**Effective electron mass and minimum direct gap for a set of crystals that contain oxygen**

For 10 crystals that contain oxygen, effective electron mass and minimum direct gap were computed at the PBEsol level using Quantum ESPRESSO and are summarized in the table. Crystal structures were relaxed beforehand with r2SCAN. Mean atomic masses are derived from the formulae and do not result from the calculations.

```
crystal    structure  electron mass (mₑ)  minimum direct gap (eV)  mean atomic mass (u)
HfO2            C2/m                 2.8                    5.298                    70
SrCaC2O6      Pmc2_1                 1.0                    4.825                    25
Sc3InO6           Pm                 0.5                    2.743                    35
Nb2Pb4O9       P-3m1                 0.5                    2.527                    77
In2SiGeO7         Cm                 0.3                    2.474                    40
Al3InO6           Pm                 0.3                    2.030                    29
BaSn2PbO6     P4/mmm                 0.2                    1.734                    68
CaTiSO2       P4/mmm                 0.4                    1.250                    30
KSn2BiO6       Fm-3m                 0.3                    1.236                    58
BaTiSO2       P4/mmm                 0.4                    0.841                    50
```

The minimum direct gap ranges from 0.841 eV for BaTiSO2 to 5.298 eV for HfO2. Crystals with a larger effective electron mass tend to have a larger minimum direct gap. BaTiSO2 deviates from this trend: its effective electron mass (0.4 mₑ) exceeds that of BaSn2PbO6 (0.2 mₑ), yet its minimum direct gap (0.841 eV) is smaller than that of BaSn2PbO6 (1.734 eV).